Distance to the site's neighbours and change in volume per atom for point defects in crystals that contain arsenic

Below are the distance to the site's neighbours and change in volume per atom of 12 point defects in crystals that contain arsenic. These were computed, not measured. We used PBEsol as run in VASP.

```
crystal     crystal structure                      defect  mean distance to neighbours (Å)  change in volume (%)
Al3InAs4                P-43m  Sn-doped, cell of 32 atoms                             2.64                 1.726
Ga3As2P                P6_3mc  In-doped, cell of 36 atoms                             2.58                 1.268
Ga2InSb2As              I-4m2  Sn-doped, cell of 30 atoms                             2.81                 0.802
In2SbAs                   R3m  Se-doped, cell of 28 atoms                             2.75                −0.321
NbAs2                    C2/m                    4.17% Si                             2.63                −0.381
MoAs                 P6_3/mmc                     6.25% P                             2.44                −0.632
BaPd2AsP               P4/mmm                     12.5% S                             2.55                −0.643
AlGa3As2N2               P3m1  Si-doped, cell of 32 atoms                             2.34                −0.806
Mg6SnAs                  Amm2                    4.17% Ag                             3.10                −1.085
GaBAsP                    R3m   S-doped, cell of 28 atoms                             2.23                −1.745
SrPdPtAs2                Cmme  Co-doped, cell of 30 atoms                             2.33                −1.753
B3Sb2As                  P3m1                     12.5% C                             1.71                −7.281
```

A larger change in volume per atom generally went with a larger distance to the site's neighbours. This was a tendency, not a strict rule. An exception appeared with In-doped Ga3As2P. Its change in volume per atom of 1.268 % exceeded the −1.085 % of Mg6SnAs with 4.17% Ag. Its distance to the site's neighbours of 2.58 Å was nonetheless smaller than that of Mg6SnAs with 4.17% Ag, which was 3.10 Å. Of all the crystals, Mg6SnAs with 4.17% Ag reached the largest distance to the site's neighbours: 3.10 Å. B3Sb2As with 12.5% C had the smallest distance to the site's neighbours: 1.71 Å. Among the crystals that contain indium, 3 in all, the distance to the site's neighbours averaged 2.73 Å. The remaining crystals averaged 2.43 Å.